Crystals that contain phosphorus with their computed density and volume per atom

For 10 crystals that contain phosphorus, the table gives the density and volume per atom. These are calculated values, obtained with PBEsol in the unnamed code. Unlike the other columns, the mean atomic mass comes from the formula alone and needs no calculation.

| crystal | density (g/cm³) | mean atomic mass (u) | volume per atom (Å³) |
|---|---|---|---|
| TlP (CsCl type) | 9.2 | 117.7 | 21.35 |
| Ta3PC2 (R32) | 12.9 | 99.6 | 12.84 |
| TaNbP2 (P-6m2) | 8.9 | 84.0 | 15.73 |
| TaNbP2 (P-6) | 7.9 | 84.0 | 17.63 |
| AlInSbP (R3m) | 4.5 | 73.6 | 26.97 |
| CuSnP2 (I-42d) | 4.9 | 61.1 | 20.72 |
| Ge3Sn3P2N6 (P-6) | 4.9 | 51.4 | 17.41 |
| AlGa4P2N3 (R3m) | 4.7 | 41.0 | 14.35 |
| AlGaPN (R3m) | 3.9 | 35.4 | 15.16 |
| Al4AsP3 (Cm) | 2.7 | 34.5 | 21.02 |

Looking down the table, you will see that a higher density mostly comes with a higher mean atomic mass, although not in every case. There are exceptions, AlInSbP among them. Its mean atomic mass (73.6 u) is higher than that of Ge3Sn3P2N6 (51.4 u), while its density (4.5 g/cm³) is lower than that of Ge3Sn3P2N6 (4.9 g/cm³). The volume per atom of AlInSbP is 26.97 Å³, that of Ge3Sn3P2N6 only 17.41 Å³. This is why AlInSbP ends up less dense although its atoms are heavier, since density is mass per atom over volume per atom.